## Surface energy, electron affinity and minimum direct gap of films with (101) faces

The surface energy, electron affinity and minimum direct gap of 6 films with (101) faces were calculated with PBE, using VASP, and are collected in the table.

```
crystal	crystal structure	film	surface energy (J/m²)	electron affinity (eV)	minimum direct gap (eV)
MgF2(101)	rutile	7.7 Å	0.7	2.43	5.892
Bi2TeO2(101)	I4/mmm	7.7 Å	0.4	3.24	1.156
Bi2SO2(101)	I4/mmm	3.7 Å	0.2	3.38	2.233
CaCdF4(101)	P4/mmm	6.4 Å	0.3	3.79	4.267
InTe(101)	I4/mcm	11.1 Å	0.3	4.17	0.818
PtS(101)	P4_2/mmc	18.3 Å	0.7	5.08	0.364
```

For the majority of entries, a larger electron affinity is accompanied by a smaller minimum direct gap. CaCdF4(101) and Bi2TeO2(101) depart from this tendency. CaCdF4(101) has the larger electron affinity (3.79 eV against 3.24 eV), yet its minimum direct gap (4.267 eV) is larger than that of Bi2TeO2(101) (1.156 eV). With 5.08 eV, PtS(101) shows the largest electron affinity of the crystals listed, whereas MgF2(101) shows the smallest electron affinity, 2.43 eV.